# Computed values of formation energy, transverse speed of sound, minimum optical phonon frequency and elastic constant C13 across crystals that contain iridium

The following table contains 12 crystals that contain iridium. For each, the formation energy, transverse speed of sound, minimum optical phonon frequency and elastic constant C13 were computed with PET-OMat-S in UPET.

| crystal | structure | formation energy (eV/atom) | transverse speed of sound (km/s) | min. optical phonon at Γ (cm⁻¹) | C13 (GPa) |
|---|---|---|---|---|---|
| Pt5Ir4 | I4/mmm | 0.0727 | 2.2 | 93.5 | 211.8 |
| NiIr3 | P4/mmm | 0.0210 | 3.0 | 99.6 | 212.0 |
| Al4Ir2Ru2Mo | P3m1 | −0.1723 | 1.8 | 53.5 | 131.3 |
| AlCoIr2 | P3m1 | −0.1898 | 3.0 | 82.5 | 106.7 |
| AlIrMo2 | P4/mmm | −0.2151 | 3.0 | 118.8 | 185.9 |
| PdIrSi2 | P4/mmm | −0.2593 | 1.1 | 43.6 | 157.7 |
| PtIrGe | half-Heusler | −0.2714 | 2.1 | 153.9 | 121.7 |
| TiAgIr2 | P4/mmm | −0.2911 | 2.7 | 88.3 | 178.6 |
| Ni2Ir3Si10 | I4/mmm | −0.4477 | 2.3 | 57.6 | 152.9 |
| CoIrSi4 | P4/mmm | −0.4583 | 2.7 | 132.5 | 155.1 |
| Co3IrSi4 | R3 | −0.5913 | 3.3 | 121.4 | 147.6 |
| Al3CoPtIr | P4mm | −0.8187 | 2.3 | 66.9 | 181.2 |

The highest elastic constant C13 in the table belongs to NiIr3 (212.0 GPa), the lowest to AlCoIr2 (106.7 GPa). In this table, the formation energy shows no clear dependence on the elastic constant C13. With an elastic constant C13 of 178.6 GPa, TiAgIr2 is close to Al3CoPtIr (181.2 GPa). Their formation energies, however, are clearly different: −0.2911 eV/atom for TiAgIr2 and −0.8187 eV/atom for Al3CoPtIr.